The table lists the net spin moment per atom and density of states near the Fermi level of 8 films with (110) faces. All values come from calculations with PBE in FLEUR. The calculations use crystal structures relaxed beforehand with another method, PBEsol.

| crystal | crystal structure | film | net moment per atom (μB) | DOS within 0.2 eV of the Fermi level (states/eV per atom) |
|---|---|---|---|---|
| Al2CoAg(110) | P4/mmm | 8.1 Å | 0.000 | 0.487 |
| Al2CoCu(110) | P4/mmm | 4.0 Å | 0.162 | 0.648 |
| Mg3Ni2O5(110) | – | 7 Å, Ni at the surface | 0.400 | 0.355 |
| Co3Pd(110) | Pmmm | 8.3 Å | 1.419 | 0.975 |
| MnZn(110) | CsCl type | 6.2 Å | 1.647 | 0.837 |
| Co(110) | fcc | 7.4 Å | 1.669 | 1.042 |
| FeNi(110) | P4/mmm | 8.8 Å | 1.682 | 0.853 |
| Fe2CoNi(110) | – | 8 Å, Ni at the surface | 2.047 | 0.866 |

The table places Co(110) at the top in density of states near the Fermi level with 1.042 states/eV per atom and Mg3Ni2O5(110) at the bottom with 0.355 states/eV per atom. Crystals with a larger net spin moment per atom tend to have a higher density of states near the Fermi level as well, though not in every case. Against the trend, the density of states near the Fermi level of FeNi(110) is lower than that of Co3Pd(110), 0.853 states/eV per atom against 0.975 states/eV per atom, although its net spin moment per atom is larger, 1.682 μB against 1.419 μB.